### Calculated formation energy, volume per atom and density of crystals that contain hafnium

For 8 crystals that contain hafnium, formation energy, volume per atom and density were calculated with r2SCAN using VASP. The results are given below. Mean atomic mass is given for reference and is fixed by the formula of each crystal.

```
crystal            mean atomic mass (u)  formation energy (eV/atom)  volume per atom (Å³)  density (g/cm³)
HfSn2Pb3S9 (Cmmm)                 88.40                     -0.5508                  25.2              5.8
HfNb2MoAs4 (Pmm2)                 94.99                     -0.7296                  17.7              8.9
Hf3Ta3C2N (P3)                   124.04                     -0.8538                  14.6             14.1
HfTaN (Pm)                       124.48                     -1.2379                  14.1             14.6
Hf2N2O (P-1)                      80.20                     -2.4787                  12.4             10.7
Zr2HfMoC2N2 (Pm)                  63.62                     -0.8572                  12.4              8.5
Hf7CN6 (R-3m)                     96.11                     -1.8927                  11.6             13.7
ZrHf2W2N5 (Imm2)                  88.59                     -1.1909                  11.1             13.3
```

The volume per atom ranges from 11.1 Å³ for ZrHf2W2N5 to 25.2 Å³ for HfSn2Pb3S9. Where the volume per atom is larger, the formation energy is usually higher too. Hf2N2O and ZrHf2W2N5 do not follow this tendency. Hf2N2O has the larger volume per atom (12.4 Å³ against 11.1 Å³), but its formation energy is lower (-2.4787 eV/atom against -1.1909 eV/atom).